# Computed ionisation energy, electron affinity and band gap of selected films with (001) faces

This table covers 7 films with (001) faces. For each of them it gives the ionisation energy, electron affinity and band gap. The values come from PBE calculations run in CP2K 2026.2. Structures were not relaxed in this step. They had been relaxed beforehand with PBEsol.

\begin{tabular}{lrrrrr}
\hline
crystal & crystal structure & film & ionisation energy (eV) & electron affinity (eV) & band gap (eV) \\
\hline
SnO2(001) & Pa-3 & 7.7 Å & 7.41 & 6.7 & 0.707 \\
ZrTiO4(001) & I4\_1/a & 5.2 Å & 7.39 & 4.2 & 3.240 \\
ScNbO4(001) & P2/c & 5.1 Å & 6.88 & 4.0 & 2.847 \\
MgTi2O5(001) & Cmcm & 10.0 Å & 6.13 & 3.9 & 2.211 \\
LaScO3(001) & Pnma & 5.6 Å & 5.51 & 2.1 & 3.438 \\
HfTiO4(001) & P2\_1 & 5.0 Å & 4.65 & 2.0 & 2.658 \\
CaMgO4(001) & P2\_1/c & 7.8 Å & 4.43 & 1.4 & 3.076 \\
\hline
\end{tabular}

The order by electron affinity and the order by ionisation energy are identical for every crystal in the table. SnO2(001) has the highest ionisation energy of the table, 7.41 eV. CaMgO4(001) has the lowest, 4.43 eV.